## Distance to the site's neighbours, substitution energy and gap between filled and empty levels of vanadium-doped crystals

The table lists distance to the site's neighbours, substitution energy and gap between filled and empty levels for 12 vanadium-doped crystals, calculated with r2SCAN in the unnamed plane-wave code.

| crystal | crystal structure | defect | mean distance to neighbours (Å) | substitution energy (eV) | gap between filled and empty levels (eV) |
|---|---|---|---|---|---|
| TaAs | I4_1md | V-doped, cell of 36 atoms | 2.5602 | 0.39 | 0.00 |
| Na2MoO4 | spinel | V-doped, cell of 56 atoms | 1.7157 | 1.52 | 0.00 |
| GeO2 | Pbcn | V-doped, cell of 24 atoms | 1.9194 | -2.27 | 0.72 |
| SrSnO3 | Imma | V-doped, cell of 30 atoms | 1.9596 | -2.24 | 0.78 |
| MgSiN2 | Pna2_1 | V-doped, cell of 32 atoms | 1.8684 | 1.57 | 0.83 |
| BaZrO3 | I4/mcm | V-doped, cell of 40 atoms | 1.9930 | 3.48 | 0.98 |
| GaP | zinc blende | V-doped, cell of 54 atoms | 2.3701 | 0.63 | 1.14 |
| AlP | zinc blende | V-doped, cell of 54 atoms | 2.3868 | 1.18 | 1.16 |
| GeSn3O8 | C2/m | V-doped, cell of 48 atoms | 1.9500 | -2.13 | 1.21 |
| GeSnO4 | Cmmm | V-doped, cell of 24 atoms | 1.9456 | -2.62 | 1.24 |
| Ca2SnO4 | Pbam | V-doped, cell of 28 atoms | 2.0004 | -2.08 | 1.52 |
| CaTa4O11 | P6_322 | V-doped, cell of 32 atoms | 1.9199 | 2.77 | 2.44 |

Similar distance to the site's neighbours does not mean similar gap between filled and empty levels: V-doped GeO2 and V-doped CaTa4O11 have 1.9194 Å and 1.9199 Å, but 0.72 eV and 2.44 eV. There is no evident relation between the distance to the site's neighbours and the gap between filled and empty levels among the crystals listed. All defects are neutral. Their energies refer to exchange of atoms with the pure elements.